Table of band gaps for crystals of space group I4/mmm that contain chlorine

This table contains 6 crystals of space group I4/mmm that contain chlorine. Their band gaps were computed with PBE in VASP. The geometries were taken from an earlier relaxation with PBEsol. The mean atomic mass is not a result of the calculations but follows from the chemical formula.

| crystal | band gap (eV) | mean atomic mass (u) |
|---|---|---|
| Cs2CuCl4 | 0.00 | 67.31 |
| Cs2FeCl4 | 0.00 | 66.21 |
| Cs2CrCl4 | 0.00 | 65.66 |
| Cs2CaCl4 | 5.28 | 63.96 |
| K2Na3Cl5 | 4.97 | 32.44 |
| Mg3H2Cl4 | 3.80 | 24.08 |

A larger band gap is in general accompanied by a lower mean atomic mass. The tendency is not followed by Cs2CaCl4 and Mg3H2Cl4. Although the band gap of Cs2CaCl4 is larger (5.28 eV against 3.80 eV), its mean atomic mass is higher than that of Mg3H2Cl4 (63.96 u against 24.08 u). The band gaps given by PBE tend to be smaller than measured ones.